Calculation results for nitrogen vacancies in crystals that contain nitrogen, maximum shift of a host atom and outward shift of the neighbours

Calculations with MACE-MPA-0 in MACE gave the maximum shift of a host atom and outward shift of the neighbours of 13 nitrogen vacancies in crystals that contain nitrogen. These values are collected in the table.

| crystal | crystal structure | defect | max. shift of a host atom (Å) | mean outward shift of neighbours (Å) |
|---|---|---|---|---|
| ScInN2 | P3m1 | N vacancy (next to 3 In and 1 Sc), −2% biaxial strain in the (0001) plane, cell of 35 atoms | 0.20 | -0.13 |
| ScAl2GaN4 | Pm | N vacancy (next to 1 Al, 2 Ga and 1 Sc), cell of 31 atoms | 0.19 | -0.11 |
| Ge3N4 | P31c | N vacancy (site 4 of 4), cell of 27 atoms | 0.10 | -0.10 |
| Si9Ge3N16 | P1 | N vacancy (site 8 of 16), cell of 27 atoms | 0.14 | -0.09 |
| Ga3InN4 | P6_3mc | N vacancy (site 2 of 2), cell of 31 atoms | 0.32 | -0.08 |
| SiGe5N8 | F-43m | N vacancy (next to 3 Ge and 1 Si), cell of 27 atoms | 0.10 | 0.00 |
| Ga2AsN | P3m1 | N vacancy (site 2 of 2), cell of 31 atoms | 0.30 | 0.01 |
| Si3Ge2SnN8 | C2 | N vacancy (site 1 of 4), cell of 27 atoms | 0.19 | 0.05 |
| Ti4CN3 | Cmmm | N vacancy (site 2 of 2), cell of 31 atoms | 0.07 | 0.06 |
| Sc3GaInN5 | Cm | N vacancy (next to 1 Ga and 5 Sc), cell of 29 atoms | 0.17 | 0.08 |
| Ti2CN | Amm2 | N vacancy (site 3 of 3), cell of 23 atoms | 0.11 | 0.09 |
| LiMgN | Pnma | N vacancy, cell of 23 atoms | 0.22 | 0.10 |
| AlB3N4 | Amm2 | N vacancy (next to 4 B), cell of 47 atoms | 0.45 | 0.44 |

For the N vacancy in AlB3N4, the outward shift of the neighbours is 0.44 Å. No other crystal here reaches that. At the other end stands the N vacancy in ScInN2, with -0.13 Å. Here the outward shift of the neighbours does not follow the maximum shift of a host atom in any clear pattern.